Listed here are 6 crystals of two elements with their density of states near the Fermi level, mean nearest-neighbour distance and density. The values were calculated with PBE, using GPAW 26.7.0.

```
crystal  structure  DOS within 0.2 eV of the Fermi level (states/eV per atom)  mean nearest-neighbour distance (Å)  density (g/cm³)
Si3C           R3m                                                        0.2                                2.035            2.680
Ge3C         P-3m1                                                        0.1                                2.156            5.341
Al2Ni        P-3m1                                                        0.4                                2.479            4.486
LiAu2    CdI2 type                                                        0.3                                2.712           13.234
LiPd7        Fm-3m                                                        1.5                                2.767           10.414
InAg     CsCl type                                                        0.4                                3.032            8.618
```

- A larger mean nearest-neighbour distance generally goes with a higher density of states near the Fermi level in this table, with some exceptions.
- Compared with Si3C, Ge3C has the larger mean nearest-neighbour distance (2.156 Å against 2.035 Å) and yet the lower density of states near the Fermi level (0.1 states/eV per atom against 0.2 states/eV per atom).
- In this table the highest density of states near the Fermi level belongs to LiPd7 (1.5 states/eV per atom) and the lowest to Ge3C (0.1 states/eV per atom).